# Lattice parameter a and effective electron mass for a set of crystals of space group P3m1 that contain selenium

Calculations with rev-vdW-DF2 in Quantum ESPRESSO gave the lattice parameter a and effective electron mass of 11 crystals of space group P3m1 that contain selenium, which are listed here. Some of these crystals exist only on paper, and calculations of this type do not tell whether all of them can be made.

| crystal | a (Å) | electron mass (mₑ) |
|---|---|---|
| W3MoTe3Se5 | 3.392 | 0.49 |
| WMo3Te6Se2 | 3.485 | 0.52 |
| Mo2Te3Se | 3.486 | 0.52 |
| W2Mo2Te7Se | 3.516 | 0.58 |
| HfSnSeS3 | 3.684 | 0.43 |
| Sn2SeS3 | 3.739 | 0.34 |
| Ga4Se3S | 3.743 | 0.12 |
| GaInSe2 | 3.914 | 0.07 |
| In4Se3S | 4.012 | 0.07 |
| AlInTeSe | 4.055 | 0.11 |
| Ge3Te2Se | 4.129 | 0.28 |

- Of the crystals listed, Ge3Te2Se has the largest lattice parameter a (4.129 Å) and W3MoTe3Se5 the smallest lattice parameter a (3.392 Å).
- Where the lattice parameter a is larger, the effective electron mass is usually smaller.
- The tendency does not hold for W2Mo2Te7Se and W3MoTe3Se5. Although W2Mo2Te7Se has the larger lattice parameter a, 3.516 Å compared with 3.392 Å, its effective electron mass of 0.58 mₑ is larger than the 0.49 mₑ of W3MoTe3Se5.
- The 4 crystals that contain molybdenum have a mean lattice parameter a of 3.470 Å, the others one of 3.897 Å.
- The lattice parameter a of Sn2SeS3 (3.739 Å) is close to that of Ga4Se3S (3.743 Å), whereas the effective electron mass differs markedly, at 0.34 mₑ and 0.12 mₑ.